**Computed maximum shift of a host atom, outward shift of the neighbours and defect formation energy for a set of boron vacancies**

The table below lists the maximum shift of a host atom, outward shift of the neighbours and defect formation energy of 13 boron vacancies, as calculated with PBEsol in GPAW.

| crystal | crystal structure | defect | max. shift of a host atom (Å) | mean outward shift of neighbours (Å) | defect formation energy (eV) |
|---|---|---|---|---|---|
| WB | Cmcm | B vacancy, cell of 27 atoms | 0.036 | -0.034 | -0.357 |
| CrB2 | P6/mmm | B vacancy, cell of 23 atoms | 0.058 | -0.058 | 0.059 |
| Ga3BAs4 | P3m1 | B vacancy, cell of 31 atoms | 0.613 | 0.025 | 0.290 |
| WMoB4 | P-3m1 | B vacancy (site 4 of 4), cell of 47 atoms | 0.081 | -0.081 | 0.445 |
| B2PN | P3m1 | B vacancy (4-fold site), cell of 35 atoms | 0.182 | 0.128 | 0.491 |
| BAsC2 | Pmm2 | B vacancy, +1% biaxial strain in the (100) plane, cell of 31 atoms | 0.242 | 0.239 | 1.084 |
| B3SbAsP | P3m1 | B vacancy (next to 1 As and 3 P), cell of 23 atoms | 0.093 | 0.043 | 2.101 |
| BP | zinc blende | B vacancy, cell of 53 atoms | 0.014 | -0.007 | 2.717 |
| MgHfB4 | Pmmm | B vacancy (site 1 of 2), cell of 23 atoms | 0.233 | 0.158 | 2.829 |
| YSc3B8 | P6/mmm | B vacancy (site 2 of 2), cell of 23 atoms | 0.291 | 0.241 | 2.846 |
| YB2C2 | P4/mbm | B vacancy, cell of 39 atoms | 0.212 | 0.088 | 3.068 |
| TaVBe2B2 | P-6m2 | B vacancy, cell of 23 atoms | 0.099 | -0.086 | 3.124 |
| B4C | R-3m | B vacancy (next to 6 B), cell of 29 atoms | 0.165 | 0.040 | 5.019 |

As a broad tendency, the crystals with a larger outward shift of the neighbours are also the ones with a larger maximum shift of a host atom, though not in every case. A counterexample appears with the B vacancy in B2PN and the B vacancy in Ga3BAs4: with 0.128 Å against 0.025 Å, the B vacancy in B2PN has the larger outward shift of the neighbours, and still its maximum shift of a host atom is smaller, at 0.182 Å compared with 0.613 Å. Among all entries, the B vacancy in YSc3B8 shows the largest outward shift of the neighbours and the B vacancy in TaVBe2B2 the smallest outward shift of the neighbours, with values of 0.241 Å and -0.086 Å respectively.